Crystals that contain bromine and their minimum direct gaps

This table covers minimum direct gaps for 16 crystals that contain bromine. The numbers come from calculations. They were run in Quantum ESPRESSO with PBE0. The geometries were not relaxed in this step. They had been relaxed with PBEsol before. The mean atomic mass is not a calculated result. It follows from the formula.

| crystal | structure | minimum direct gap (eV) | mean atomic mass (u) |
|---|---|---|---|
| Ba2LiBrO6 | Fm-3m | 3.0 | 46 |
| Cs6Br4O | R-3c | 3.8 | 103 |
| KBa2BrO6 | Fm-3m | 4.1 | 49 |
| CsCdBr3 | P6_3/mmc | 4.7 | 97 |
| RbBr | P6_3/mmc | 5.9 | 83 |
| CsBr | P6_3/mmc | 5.9 | 106 |
| RbBr | zinc blende | 6.0 | 83 |
| NaBr | rock salt | 6.0 | 51 |
| CsBr | zinc blende | 6.1 | 106 |
| RbBr | CsCl type | 6.2 | 83 |
| RbBr | rock salt | 6.2 | 83 |
| KBr | CsCl type | 6.2 | 60 |
| CsBr | rock salt | 6.3 | 106 |
| RbK5Br6 | C2/m | 6.4 | 63 |
| CsBr | CsCl type | 6.5 | 106 |
| LiBr | wurtzite | 6.9 | 43 |

Sort the crystals by minimum direct gap. The mean atomic mass then shows no clear order. Averages help here. The 3 crystals that contain oxygen reach a mean minimum direct gap of 3.6 eV. The rest give a mean of 6.1 eV.